## Computed elastic constant C11 and refractive index of selected crystals that contain magnesium

For 7 crystals that contain magnesium, the elastic constant C11 and refractive index were calculated in the unnamed plane-wave code with r2SCAN. The results are tabulated here.

```
crystal     structure  C11 (GPa)  long-wavelength refractive index
MgGa2Se4          I-4       55.2                             2.414
MgZnCdTe3        P3m1       65.9                             2.581
Mg2GaAgSe4      I-42m       69.3                             2.351
MgTe        rock salt       94.9                             2.739
MgZn2O3          P3m1      223.0                             1.937
Mg4SiSnO8       F-43m      255.4                             1.779
Mg2SiGeO6          R3      421.6                             1.788
```

For Mg2SiGeO6 the elastic constant C11 is 421.6 GPa, the highest elastic constant C11 listed. For MgGa2Se4 it is 55.2 GPa, the lowest elastic constant C11 listed. Where the elastic constant C11 is higher, the refractive index is usually lower.

MgTe has a higher elastic constant C11 than MgGa2Se4 (94.9 GPa against 55.2 GPa). Its refractive index is nevertheless higher: 2.739 against 2.414. The mean elastic constant C11 is 300.0 GPa among the 3 crystals that contain oxygen and 71.3 GPa among the others.